**Computed Young's modulus and volume per atom for a set of crystals that contain magnesium**

This table gives calculated Young's modulus and volume per atom for 11 crystals that contain magnesium. The method is optB88-vdW, and the program is SIESTA 5.4.2.

```json
[
  {"crystal": "Mg2Si", "structure": "antifluorite", "Young's modulus (GPa)": 113, "volume per atom (Å³)": 21.72},
  {"crystal": "Mg3Se2S", "structure": "I-4m2", "Young's modulus (GPa)": 48, "volume per atom (Å³)": 25.80},
  {"crystal": "Mg3ZnO4", "structure": "R-3m", "Young's modulus (GPa)": 252, "volume per atom (Å³)": 9.74},
  {"crystal": "LiMgSb", "structure": "P4/nmm", "Young's modulus (GPa)": 64, "volume per atom (Å³)": 22.10},
  {"crystal": "Mg3ZnO4", "structure": "P4/mmm", "Young's modulus (GPa)": 267, "volume per atom (Å³)": 9.75},
  {"crystal": "LiMgAgSn", "structure": "F-43m", "Young's modulus (GPa)": 37, "volume per atom (Å³)": 19.29},
  {"crystal": "Mg5TeSe2S2", "structure": "I-4m2", "Young's modulus (GPa)": 42, "volume per atom (Å³)": 26.85},
  {"crystal": "Mg2Sn", "structure": "antifluorite", "Young's modulus (GPa)": 71, "volume per atom (Å³)": 26.28},
  {"crystal": "Mg4SiSnO8", "structure": "F-43m", "Young's modulus (GPa)": 204, "volume per atom (Å³)": 10.81},
  {"crystal": "Mg4SiPbO8", "structure": "F-43m", "Young's modulus (GPa)": 172, "volume per atom (Å³)": 11.20},
  {"crystal": "LiMgBi", "structure": "P4/nmm", "Young's modulus (GPa)": 53, "volume per atom (Å³)": 23.81}
]
```

In general, the Young's modulus is lower where the volume per atom is larger, though not in every case. Compare Mg2Sn with LiMgAgSn: a larger volume per atom for Mg2Sn (26.28 Å³ against 19.29 Å³) comes with a higher Young's modulus (71 GPa against 37 GPa). The volume per atom ranges from 9.74 Å³ for Mg3ZnO4 (R-3m) to 26.85 Å³ for Mg5TeSe2S2. The 4 crystals that contain oxygen have a mean volume per atom of 10.38 Å³, the others one of 23.69 Å³.